Table of mean nearest-neighbour distance, density and formation energy for crystals that contain hafnium

The table lists mean nearest-neighbour distance, density and formation energy for 6 crystals that contain hafnium, all calculated with SevenNet-0+D3(BJ) in SevenNet 0.13.0.

```
crystal            mean nearest-neighbour distance (Å)  density (g/cm³)  formation energy (eV/atom)
HfSe2 (P2_1/c)                                   2.654            8.403                       -1.25
ZrHf2TiCl16 (P1)                                 2.362            3.387                       -1.93
SrMgHfPbO6 (Pmm2)                                2.110            6.653                       -2.37
HfO2 (P4_2/nmc)                                  2.066           10.570                       -3.61
HfTiO4 (Pc)                                      1.918            7.421                       -3.37
HfSiO4 (I-4m2)                                   1.839            6.521                       -2.98
```

In formation energy, the table spanned -3.61 eV/atom (HfO2) to -1.25 eV/atom (HfSe2). Where the formation energy was higher, the mean nearest-neighbour distance was mostly larger too. Against this tendency, HfSiO4 had a higher formation energy than HfO2 (-2.98 eV/atom and -3.61 eV/atom) but a smaller mean nearest-neighbour distance (1.839 Å and 2.066 Å).